How crystals of space group P-3m1 compare in density and volume per atom

The density and volume per atom of 8 crystals of space group P-3m1 fill the table below. None of these numbers is measured. VASP computes them all with mBEEF.

| crystal | density (g/cm³) | volume per atom (Å³) |
|---|---|---|
| SrCa2As2 | 3.4 | 31.15 |
| Ca2NiPtO6 | 5.8 | 12.37 |
| Sn2PbTe3 | 7.0 | 32.62 |
| Al3Pd2 | 6.2 | 15.66 |
| Ti2VC3 | 5.3 | 9.63 |
| Sn2PbS3 | 5.9 | 25.41 |
| Nb2VC3 | 7.3 | 10.35 |
| Sn2PbSe3 | 6.7 | 28.02 |

- The volume per atom ranges from 9.63 Å³ for Ti2VC3 up to 32.62 Å³ for Sn2PbTe3.
- In these crystals, the volume per atom does not follow the density in any clear way.
- A crystal's density equals its mean atomic mass over its volume per atom. If the mass is in u and the volume in Å³, a factor of 1.6605 converts the result to g/cm³.
- Among the crystals, 3 contain lead. Their mean volume per atom is 28.68 Å³, against 15.83 Å³ for all the others.